### Crystals that contain iron: degree of spin polarisation near the Fermi level and net spin moment per atom

For 9 crystals that contain iron, degree of spin polarisation near the Fermi level and net spin moment per atom were calculated with LDA in Quantum ESPRESSO and are tabulated below. Before these calculations, each structure was relaxed with PBEsol.

| crystal | degree of spin polarisation (%) | net moment per atom (μB) |
|---|---|---|
| FeCo2Ni (I4/mmm) | 63 | 1.58 |
| Fe2NiPt (P4/mmm) | 24 | 1.58 |
| MnFe (CsCl type) | 48 | 1.50 |
| FeF2 (rutile) | 100 | 1.33 |
| MnFePd6 (P4/mmm) | 5 | 1.08 |
| FePd3 (Cu3Au type) | 48 | 1.07 |
| FeNiPt2 (P2/m) | 60 | 1.06 |
| Sr2VFeO6 (P4/mmm) | 32 | 0.30 |
| FeCoB2 (Pmn2_1) | 68 | 0.26 |

Among these crystals, FeF2 shows the highest degree of spin polarisation near the Fermi level and MnFePd6 the lowest, with 100 % and 5 %. The net spin moment per atom appears unrelated to the degree of spin polarisation near the Fermi level within this set.